**Calculated mean nearest-neighbour distance and minimum direct gap for crystals of four elements**

This entry records mean nearest-neighbour distance and minimum direct gap of 11 crystals of four elements. The values were calculated with r2SCAN, using GPAW 26.7.0.

| crystal | structure | mean nearest-neighbour distance (Å) | minimum direct gap (eV) |
|---|---|---|---|
| Na2LiTlF6 | Fm-3m | 2.171 | 4.14 |
| Ca2GaCuTe4 | I-42m | 2.752 | 1.19 |
| Ba2LuNbO6 | Fm-3m | 2.210 | 3.53 |
| LiIn3As2Se2 | P-4m2 | 2.599 | 0.78 |
| Ga3InAsP3 | P3m1 | 2.409 | 1.14 |
| Ag3Bi2SbSe6 | P-3m1 | 2.886 | 0.76 |
| ZnBeHgTe3 | P3m1 | 2.579 | 0.98 |
| AlBPN | R3m | 1.772 | 2.04 |
| YScInN3 | P3m1 | 2.318 | 2.41 |
| AlGa2SbAs2 | P3m1 | 2.490 | 0.32 |
| Zn2SiGeN4 | Pc | 1.831 | 3.28 |

At the top of the range in mean nearest-neighbour distance stood Ag3Bi2SbSe6 with 2.886 Å, and at the bottom AlBPN with 1.772 Å. Where the minimum direct gap was larger, the mean nearest-neighbour distance was mostly smaller. The comparison of Ca2GaCuTe4 with AlGa2SbAs2 ran the other way. With 1.19 eV against 0.32 eV, Ca2GaCuTe4 had the larger minimum direct gap, yet its mean nearest-neighbour distance of 2.752 Å was larger than the 2.490 Å of AlGa2SbAs2.

The calculations did not settle whether all of these crystals can be made, and some have never been made.